### Computed volume per atom, elastic constant C12 and density for crystals of space group R3

Below are PET-OMat-S values of volume per atom, elastic constant C12 and density for 10 crystals of space group R3, all calculated with UPET 0.3.1.

| crystal | volume per atom (Å³) | C12 (GPa) | density (g/cm³) |
|---|---|---|---|
| Ge7Sn5 | 28.960 | 30.2 | 5.27 |
| MgTiBi2S6 | 23.186 | 47.6 | 4.89 |
| Ru4Ge3Sn | 15.394 | 118.1 | 9.99 |
| TiFe2BiO6 | 12.154 | 130.9 | 6.35 |
| Co3Ni3RuGe | 11.930 | 157.0 | 9.16 |
| HfNi2SnO6 | 11.518 | 140.4 | 7.36 |
| ScFe2RuO6 | 11.021 | 156.0 | 5.33 |
| Sc2AlFeO6 | 10.654 | 155.2 | 4.19 |
| V3CrO6 | 10.641 | 153.3 | 4.69 |
| TiAl2BiO6 | 10.618 | 144.8 | 6.36 |

- In most cases, the higher the elastic constant C12, the smaller the volume per atom.
- Co3Ni3RuGe runs against this trend: its elastic constant C12 is higher than that of TiAl2BiO6 (157.0 GPa against 144.8 GPa), yet its volume per atom is larger (11.930 Å³ against 10.618 Å³).
- ScFe2RuO6 and V3CrO6 likewise deviate from the trend. With 156.0 GPa, the elastic constant C12 of ScFe2RuO6 is higher than the 153.3 GPa of V3CrO6, but the volume per atom of ScFe2RuO6 is larger: 11.021 Å³ against 10.641 Å³.
- Of all entries, Co3Ni3RuGe has the highest elastic constant C12, at 157.0 GPa, and Ge7Sn5 the lowest elastic constant C12, at 30.2 GPa.